This table holds calculated values of density and mean nearest-neighbour distance for 11 crystals that contain oxygen. The calculations used SevenNet-0 and were run in SevenNet.

```
crystal     structure  density (g/cm³)  mean nearest-neighbour distance (Å)
SiO2           P6_322             2.04                               1.6196
Al2SiO5          Cmcm             3.55                               1.7927
Si3GeO8          Cmmm             4.68                               1.7911
HfTi2Ge3O9       P4mm             5.40                               1.9666
HfCdSi2O7          C2             5.52                               1.7312
Ca3ZrHf2O9     P4/mmm             5.62                               2.2245
SnSiO4           Cmmm             5.70                               1.8582
NaSrLaTeO6      F-43m             5.75                               2.1437
TaSn2SbO6        I4/m             7.20                               2.1498
ZrSnPb2O6        Pmm2             8.11                               2.1543
ZrSnPb2O6          Cm             8.12                               2.1289
```

- Of all entries, ZrSnPb2O6 (Cm) has the highest density, 8.12 g/cm³, and SiO2 the lowest, 2.04 g/cm³.
- Crystals with a larger mean nearest-neighbour distance mostly have a higher density as well.
- Compare Ca3ZrHf2O9 and ZrSnPb2O6 (Cm): the mean nearest-neighbour distance is 2.2245 Å for Ca3ZrHf2O9 and 2.1289 Å for ZrSnPb2O6 (Cm), while the density is 5.62 g/cm³ and 8.12 g/cm³. Against the tendency, the density of Ca3ZrHf2O9 is lower.
- The 4 crystals that contain tin have a mean density of 7.28 g/cm³, the others one of 4.65 g/cm³.